## Results for tin vacancies in crystals that contain tin: outward shift of the neighbours and defect formation energy

Calculations with PET-OMAD-S in UPET provided the outward shift of the neighbours and defect formation energy of 19 tin vacancies in crystals that contain tin, which are listed in the table below.

<table>
<tr><th>crystal</th><th>crystal structure</th><th>defect</th><th>mean outward shift of neighbours (Å)</th><th>defect formation energy (eV)</th></tr>
<tr><td>Si3GeSn2</td><td>P3m1</td><td>Sn vacancy (site 2 of 2), cell of 23 atoms</td><td>−0.47</td><td>−0.08</td></tr>
<tr><td>SiSn</td><td>R3m</td><td>Sn vacancy (site 5 of 5), cell of 29 atoms</td><td>−0.79</td><td>−0.05</td></tr>
<tr><td>LaSn3</td><td>Cu3Au type</td><td>Sn vacancy, cell of 31 atoms</td><td>−0.01</td><td>0.42</td></tr>
<tr><td>GaSnTe2</td><td>P4/mmm</td><td>Sn vacancy, cell of 31 atoms</td><td>−0.05</td><td>0.83</td></tr>
<tr><td>SnPbSeS</td><td>R3m</td><td>Sn vacancy, cell of 27 atoms</td><td>0.11</td><td>0.93</td></tr>
<tr><td>SnPbSe2</td><td>Cm</td><td>Sn vacancy (site 1 of 3), cell of 23 atoms</td><td>0.06</td><td>1.00</td></tr>
<tr><td>Mg2Sn</td><td>antifluorite</td><td>Sn vacancy, cell of 23 atoms</td><td>−0.12</td><td>1.53</td></tr>
<tr><td>Si5Sn2C</td><td>Cmm2</td><td>Sn vacancy, cell of 31 atoms</td><td>−0.28</td><td>1.63</td></tr>
<tr><td>Ge2Sn3C</td><td>P3m1</td><td>Sn vacancy (next to 1 C), cell of 23 atoms</td><td>0.03</td><td>1.97</td></tr>
<tr><td>Ti2ZnSn</td><td>Pmmm</td><td>Sn vacancy, cell of 31 atoms</td><td>−0.05</td><td>2.13</td></tr>
<tr><td>TiSn3S8</td><td>R-3m</td><td>Sn vacancy, cell of 23 atoms</td><td>−0.18</td><td>2.22</td></tr>
<tr><td>Ge7Sn</td><td>I-42m</td><td>Sn vacancy, cell of 31 atoms</td><td>−0.49</td><td>2.23</td></tr>
<tr><td>Si2GeSn</td><td>Pmm2</td><td>Sn vacancy, +2% biaxial strain in the (001) plane, cell of 31 atoms</td><td>−0.47</td><td>2.41</td></tr>
<tr><td>NiCuPd4Sn2</td><td>Pmmm</td><td>Sn vacancy, cell of 31 atoms</td><td>−0.04</td><td>2.64</td></tr>
<tr><td>HfSn3S8</td><td>R-3m</td><td>Sn vacancy, cell of 23 atoms</td><td>−0.20</td><td>2.65</td></tr>
<tr><td>TaSi3SnC3</td><td>Pmm2</td><td>Sn vacancy, cell of 31 atoms</td><td>−0.01</td><td>2.90</td></tr>
<tr><td>SiGeSn2</td><td>P3m1</td><td>Sn vacancy (next to 1 Ge and 3 Si), cell of 31 atoms</td><td>−0.39</td><td>2.97</td></tr>
<tr><td>SnS2</td><td>Fd-3m</td><td>Sn vacancy, cell of 23 atoms</td><td>0.02</td><td>3.54</td></tr>
<tr><td>Sn4TeS7</td><td>–</td><td>Sn vacancy (next to 6 S), sheet, cell of 35 atoms</td><td>−0.29</td><td>3.75</td></tr>
</table>

The outward shift of the neighbours and the defect formation energy show no clear relation in this table.